For 8 crystals of space group C2/m that contain oxygen, density, mean nearest-neighbour distance and formation energy were calculated with SevenNet-l3i5+D3(BJ) in SevenNet 0.13.0, and the table gives the results.

```
crystal,density (g/cm³),mean nearest-neighbour distance (Å),formation energy (eV/atom)
MgTiO3,3.8,1.8988,-2.97
Al4GeO8,3.9,1.8042,-2.77
Si3GeO8,4.8,1.7793,-2.47
NbNO,4.9,1.9456,-1.61
Ga4GeO8,5.5,1.8654,-1.87
In2Ge2O7,5.5,1.8291,-1.69
SiGe3O8,5.7,1.8299,-1.96
In4GeO8,6.2,2.0202,-1.56
```

In4GeO8 has the highest density in the table, 6.2 g/cm³. The lowest belongs to MgTiO3, with 3.8 g/cm³. A higher formation energy tends to go with a higher density, though not without exceptions. NbNO and SiGe3O8 go against this tendency. The formation energy of NbNO is -1.61 eV/atom and that of SiGe3O8 is -1.96 eV/atom, but the density of NbNO, 4.9 g/cm³, is lower than that of SiGe3O8, 5.7 g/cm³. For Al4GeO8 3.9 g/cm³, Ga4GeO8 5.5 g/cm³, In4GeO8 6.2 g/cm³, which differ only in one element from the same group, the density rises steadily.